The table below gives the longitudinal speed of sound, elastic constant C33 and Debye temperature for 15 crystals that contain antimony. All values were obtained from MACE-MPA-0 calculations carried out in MACE.

| crystal | structure | longitudinal speed of sound (km/s) | C33 (GPa) | elastic Debye temperature (K) |
|---|---|---|---|---|
| NaSb | P4/mmm | 3.53 | 66 | 210.77 |
| Ga2InB2Sb5 | R3m | 3.86 | 117 | 224.27 |
| Al2Ga3SbP4 | R3m | 5.72 | 146 | 363.50 |
| Al2SbAs | R3m | 4.97 | 113 | 296.30 |
| Sr2GaSbO6 | P4/mmm | 6.51 | 203 | 534.82 |
| ScSb5O12 | R-3m | 5.09 | 191 | 337.86 |
| LaInRh2Sb | I4mm | 3.51 | 108 | 189.43 |
| AlGaIn2Sb4 | P-42m | 3.78 | 64 | 208.60 |
| La2AgIrSb2 | R3m | 3.46 | 67 | 188.36 |
| Lu3Sb2S | P-3m1 | 3.76 | 113 | 242.25 |
| MnSnSbN | P3m1 | 3.09 | 62 | 141.29 |
| Ga2In3Sb5 | R3m | 3.61 | 84 | 198.32 |
| NiSb | NiAs type | 4.68 | 178 | 331.08 |
| Na2NbSbO6 | P4/mmm | 8.00 | 383 | 658.90 |
| Zr6ZnSb2 | P-62m | 4.80 | 129 | 311.77 |

The Debye temperature ranges from 141.29 K for MnSnSbN to 658.90 K for Na2NbSbO6. In general, the Debye temperature increases with the longitudinal speed of sound, so that a higher longitudinal speed of sound mostly goes along with a higher Debye temperature. For Al2SbAs and NiSb the trend is reversed: Al2SbAs has the higher longitudinal speed of sound of the two (4.97 km/s against 4.68 km/s), while its Debye temperature is lower (296.30 K against 331.08 K). Separating the 3 crystals that contain oxygen from the rest gives mean values of the Debye temperature of 510.53 K and 242.16 K, respectively. The calculations leave open whether all of the crystals considered can be made, as some of them exist only on paper.